Here are 13 films with (001) faces, each with its minimum direct gap, electron affinity and ionisation energy. None of these numbers is measured. They come from r2SCAN calculations that I ran in VASP 6.6.1. The atomic positions and cells had been relaxed with PBE before I ran these calculations.

| crystal | crystal structure | film | minimum direct gap (eV) | electron affinity (eV) | ionisation energy (eV) |
|---|---|---|---|---|---|
| KF(001) | – | 14 Å, K at the surface | 6.00 | 0.335 | 6.34 |
| TaAlO4(001) | C2/m | 12.4 Å | 4.43 | 2.837 | 7.16 |
| MgHf2O5(001) | Cmcm | 10.5 Å | 4.39 | 1.539 | 5.69 |
| ScGaO3(001) | C2/m | 11.7 Å | 2.95 | 3.917 | 6.87 |
| AgCl(001) | rock salt | 16.9 Å | 2.66 | 4.225 | 5.75 |
| Al4GeO8(001) | C2/m | 22.8 Å | 2.53 | 4.396 | 6.92 |
| ZnO(001) | rock salt | 13.0 Å | 2.52 | 4.155 | 5.38 |
| Ba2TiO4(001) | I4/mmm | 20.2 Å | 2.30 | 1.146 | 3.32 |
| Ta3N5(001) | Cmcm | 10.3 Å | 1.72 | 3.431 | 4.97 |
| SnO2(001) | rutile | 4.9 Å | 1.05 | 5.749 | 6.53 |
| LuN(001) | rock salt | 11.8 Å | 0.63 | 2.853 | 3.48 |
| ScN(001) | rock salt | 6.8 Å | 0.54 | 3.110 | 3.65 |
| SnSe(001) | rock salt | 9.1 Å | 0.51 | 3.817 | 4.29 |

KF(001) has the largest minimum direct gap here (6.00 eV), while SnSe(001) sits at the other end with 0.51 eV. The minimum direct gap and the ionisation energy largely move in step: the larger the one, the higher the other, as a rule. The rule does not hold for KF(001) compared with Al4GeO8(001). Its minimum direct gap is larger (6.00 eV versus 2.53 eV), but its ionisation energy is lower (6.34 eV versus 6.92 eV). A second exception involves MgHf2O5(001) and SnO2(001): MgHf2O5(001) has the larger minimum direct gap (4.39 eV against 1.05 eV), yet its ionisation energy of 5.69 eV is lower than the 6.53 eV of SnO2(001). Averaging the minimum direct gap gives 0.96 eV for the 3 crystals that contain nitrogen and 2.93 eV for all the others. For Al4GeO8(001) and ZnO(001), the minimum direct gaps of 2.53 eV and 2.52 eV are practically the same, while the ionisation energies of 6.92 eV and 5.38 eV differ clearly.